The following table holds net spin moments per atom of 12 crystals that contain cobalt, as computed with AM05 in SIESTA. Mean atomic mass needs no calculation. The formula fixes it.

| crystal | structure | mean atomic mass (u) | net moment per atom (μB) |
|---|---|---|---|
| Al2CoNi | Heusler | 42.9 | 0.000 |
| KCoF3 | P4/mmm | 31.0 | 0.000 |
| MnFe4Co3 | P4/mmm | 56.9 | 2.034 |
| CaCoNiP2 | I-4m2 | 43.9 | 0.108 |
| Fe4Co3Pd | P4/mmm | 63.3 | 2.054 |
| Al6CoNi3Rh2 | Pmm2 | 50.2 | 0.026 |
| Co3Au | Cu3Au type | 93.4 | 1.260 |
| CoS2 | Pa-3 | 41.0 | 0.000 |
| Fe4Co3Ni | P4/mmm | 57.4 | 2.095 |
| Fe4Co3Pt | P4/mmm | 74.4 | 2.047 |
| CoSi | CsCl type | 43.5 | 0.202 |
| CaCoNiAs2 | I-4m2 | 61.5 | 0.171 |

The mean atomic mass and the net spin moment per atom tend to rise together here: a higher mean atomic mass usually comes with a larger net spin moment per atom. Not every pair follows the pattern. For Co3Au and Fe4Co3Ni, the mean atomic masses are 93.4 u and 57.4 u, so Co3Au has the higher mean atomic mass, yet the net spin moments per atom are 1.260 μB and 2.095 μB, and the net spin moment per atom of Co3Au is the smaller one. The comparison of Al6CoNi3Rh2 with CoSi yields a further exception. Here Al6CoNi3Rh2 shows the higher mean atomic mass, 50.2 u against 43.5 u for CoSi, and still its net spin moment per atom is smaller, namely 0.026 μB rather than 0.202 μB. Down one group of the periodic table the net spin moment per atom decreases step by step: Fe4Co3Ni 2.095 μB, Fe4Co3Pd 2.054 μB, Fe4Co3Pt 2.047 μB. We split the table: 4 crystals contain iron and average 2.058 μB for the net spin moment per atom, the remaining ones 0.221 μB.